## Crystals that contain tellurium: volume per atom, band gap and isotopically pure lattice thermal conductivity at 300 K

The table lists the volume per atom, band gap and isotopically pure lattice thermal conductivity at 300 K of 7 crystals that contain tellurium, as calculated with r2SCAN in the unnamed plane-wave code. No calculation is needed for the mean atomic mass, which is given by the formula.

| crystal | volume per atom (Å³) | band gap (eV) | lattice thermal conductivity at 300 K, single isotopes (W/(m K)) | mean atomic mass (u) |
|---|---|---|---|---|
| CdCu2GeTe4 (I-42m) | 28.658 | 0.2 | 6 | 102.8 |
| Mg2Cd3Te5 (R3m) | 34.675 | 1.6 | 5 | 102.4 |
| ZnCd2Te3 (Imm2) | 32.876 | 1.3 | 5 | 112.2 |
| ZnCd3Te4 (P-43m) | 33.479 | 1.3 | 5 | 114.1 |
| MgCdTe2 (Pmc2_1) | 34.530 | 2.1 | 5 | 98.0 |
| Cd3Te2S (P3m1) | 31.775 | 0.6 | 4 | 104.1 |
| In2CuAgTe4 (I-4) | 32.143 | 0.4 | 4 | 113.9 |

Of all crystals in the table, CdCu2GeTe4 has the smallest band gap (0.2 eV) and MgCdTe2 the largest (2.1 eV). Crystals with a larger band gap tend to have a larger volume per atom as well. MgCdTe2 and Mg2Cd3Te5 go against this. Although the band gap of MgCdTe2 (2.1 eV) is larger than that of Mg2Cd3Te5 (1.6 eV), a smaller volume per atom is obtained for MgCdTe2: 34.530 Å³ against 34.675 Å³.